In the table that follows, 13 crystals that contain lead are listed together with their shear modulus and effective electron mass, as calculated with PBEsol in VASP.

| crystal | structure | shear modulus (GPa) | electron mass (mₑ) |
|---|---|---|---|
| SnPb3F8 | Pm-3m | 23.56 | 0.676 |
| SrHf2PbO6 | P4/mmm | 98.54 | 0.627 |
| CaSnPbCl6 | P312 | 9.66 | 0.606 |
| Si7PbC8 | F-43m | 153.53 | 0.521 |
| BaTaAlPbO6 | F-43m | 101.57 | 0.419 |
| CdSnPbCl6 | P312 | 10.42 | 0.366 |
| Cs2Pb2O3 | R-3m | 14.37 | 0.313 |
| TiSnPb2O6 | Fm-3m | 48.45 | 0.280 |
| MgPbO3 | R3c | 68.23 | 0.274 |
| Ba3ZrPb2O9 | P-3m1 | 76.64 | 0.217 |
| CaPbSe2 | R-3m | 30.09 | 0.196 |
| CaPbTe2 | R-3m | 23.86 | 0.183 |
| BaPb3Se4 | Pm-3m | 24.82 | 0.122 |

No clear relation between the shear modulus and the effective electron mass can be discerned in this table. Averaged over the 4 crystals that contain tin, the effective electron mass amounts to 0.482 mₑ. For the rest of the table the corresponding mean is 0.319 mₑ. The comparison of SnPb3F8 with CaPbTe2 is instructive. With a shear modulus of 23.56 GPa and 23.86 GPa, respectively, the two are almost alike in this respect, but their effective electron masses of 0.676 mₑ and 0.183 mₑ are clearly distinct.